# Worked example: density and net spin moment per atom of crystals of space group F-43m

We start from 9 crystals of space group F-43m. For each of them the table gives the density and net spin moment per atom, calculated at the PBEsol level with VASP 6.6.1.

| crystal | density (g/cm³) | net moment per atom (μB) |
|---|---|---|
| VTlAgF6 | 5.213 | 0.111 |
| MgTi4CdO8 | 4.809 | 0.132 |
| RbKCrF6 | 3.342 | 0.222 |
| KLiCrCl6 | 2.499 | 0.222 |
| Mn5ZnO8 | 5.704 | 0.244 |
| MnGaNiPt | 11.926 | 1.024 |
| MnNiRhSn | 9.782 | 1.050 |
| MnCoNiGe | 8.844 | 1.124 |
| MnCoIrSi | 11.410 | 1.250 |

In most cases, the crystal with the larger net spin moment per atom also has the higher density. KLiCrCl6 and VTlAgF6 go against this. The net spin moment per atom is larger for KLiCrCl6 (0.222 μB) than for VTlAgF6 (0.111 μB), whereas the density of KLiCrCl6, 2.499 g/cm³, is lower than that of VTlAgF6, 5.213 g/cm³. The 5 crystals that contain manganese have a mean density of 9.533 g/cm³, the others one of 3.966 g/cm³.